# Films with (11-20) faces that contain hydrogen and their calculated band gap and ionisation energy

The band gap and ionisation energy given below for 8 films with (11-20) faces that contain hydrogen come from calculations with PBEsol in GPAW.

```
crystal,crystal structure,film,band gap (eV),ionisation energy (eV)
Y2H2C(11-20),P-3m1,3.6 Å,0.82,2.632
Li2HCl(11-20),R-3m,8.3 Å,3.43,5.220
CsBiHF5(11-20),–,"8 Å, H at the surface",3.86,8.223
Na4H2ICl(11-20),–,"7 Å, I at the surface",3.29,5.261
Na2HCl(11-20),R-3m,5.6 Å,3.02,4.562
Sr2PH(11-20),P3m1,6.6 Å,1.04,3.195
Cs2HF(11-20),R-3m,8.6 Å,2.39,3.066
AlH3(11-20),R-3c,11.0 Å,1.95,6.480
```

The ionisation energy tends to follow the band gap, being higher for most crystals whose band gap is larger. A counterexample is Li2HCl(11-20), whose band gap (3.43 eV) is larger than that of AlH3(11-20) (1.95 eV) but whose ionisation energy (5.220 eV) is lower than the value for AlH3(11-20) (6.480 eV).